Calculations with PBE in VASP gave the formation energy and lattice parameter a of 13 crystals of space group Im-3 that contain cobalt, which are collected in the table. The mean atomic mass requires no calculation of the kind described here. It is fixed by the formula.

| crystal | mean atomic mass (u) | formation energy (eV/atom) | a (Å) |
|---|---|---|---|
| YCo4P12 | 41.0 | −0.550 | 7.793 |
| LaCo4Si12 | 41.9 | −0.177 | 8.107 |
| BaCo4P12 | 43.8 | −0.536 | 7.874 |
| LaCo4P12 | 43.9 | −0.588 | 7.823 |
| PrCo4P12 | 44.0 | −0.557 | 7.823 |
| Y12InCo6 | 80.8 | −0.252 | 9.688 |
| Y12Co6Pb | 85.7 | −0.272 | 9.710 |
| Co4SnSb12 | 106.8 | −0.123 | 9.193 |
| HoCo4Sn12 | 107.4 | −0.068 | 9.224 |
| LaCo4Sb12 | 108.0 | −0.265 | 9.214 |
| SmCo4Sb12 | 108.7 | −0.234 | 9.206 |
| La12InCo6 | 112.4 | −0.172 | 10.171 |
| La12Co6Pb | 117.2 | −0.190 | 10.197 |

The lattice parameter a ranges from 7.793 Å for YCo4P12 to 10.197 Å for La12Co6Pb. In general, the mean atomic mass is higher where the lattice parameter a is larger. An exception is found in Y12Co6Pb and SmCo4Sb12: the lattice parameter a of Y12Co6Pb is larger (9.710 Å against 9.206 Å), but its mean atomic mass of 85.7 u is lower than the 108.7 u of SmCo4Sb12. The 4 crystals that contain phosphorus have a mean lattice parameter a of 7.828 Å. The others have a mean of 9.412 Å.